### Minimum direct gaps of crystals that contain calcium

This page collects 10 crystals that contain calcium together with their minimum direct gaps, which we calculated with MS2 using GPAW. The geometries were taken from an earlier relaxation with PBE. The mean atomic mass is included for reference and is fixed by the formula, not by any calculation.

| crystal | structure | mean atomic mass (u) | minimum direct gap (eV) |
|---|---|---|---|
| CaTiSO2 | P4/mmm | 30.4 | 1.6 |
| Ca2ZrTiO6 | P4/mmm | 31.5 | 2.4 |
| RbKCa2F6 | Fm-3m | 31.9 | 6.7 |
| BaCaTi2O6 | Imm2 | 36.9 | 2.8 |
| CaSc2Si2 | P4mm | 37.2 | 0.7 |
| CaTiSeO2 | P4/mmm | 39.8 | 1.4 |
| CaTiTeO2 | P4/mmm | 49.5 | 1.1 |
| Ba2CaTeO6 | I4/m | 53.8 | 3.5 |
| Ba2CaWO6 | I4/m | 59.5 | 3.1 |
| BaCaHf2O6 | Imm2 | 63.0 | 4.3 |

No clear trend links the minimum direct gap to the mean atomic mass in the data shown here.